For 7 crystals that contain magnesium, the band gaps were calculated with HSE06 using VASP, and the results are collected in the following table. Structural relaxation had been carried out with PBEsol before the properties were calculated. Of the quantities in the table, the mean atomic mass is the one that follows from the formula rather than from a calculation.

\begin{tabular}{lrr}
\hline
crystal & mean atomic mass (u) & band gap (eV) \\
\hline
Li2MgC2O6 (R-3) & 14.38 & 6.5 \\
Mg2ZnO3 (I4/mmm) & 27.00 & 4.3 \\
LaMgScO4 (I4mm) & 38.88 & 4.2 \\
K2Mg2SbP (Imma) & 46.59 & 2.3 \\
MgScTe2I (I-4m2) & 90.27 & 1.7 \\
MgGeSe3 (R3c) & 66.77 & 0.5 \\
Mg3PbS4 (Pm-3m) & 51.04 & 0.0 \\
\hline
\end{tabular}

Sorting the crystals by mean atomic mass reveals a general tendency for the band gap to be smaller where the mean atomic mass is higher. A counterexample is provided by MgScTe2I, whose mean atomic mass of 90.27 u is higher than the 51.04 u of Mg3PbS4, while its band gap of 1.7 eV is larger than that of Mg3PbS4, which is 0.0 eV. Of the crystals listed, Li2MgC2O6 has the largest band gap (6.5 eV), while the smallest band gap belongs to Mg3PbS4 (0.0 eV).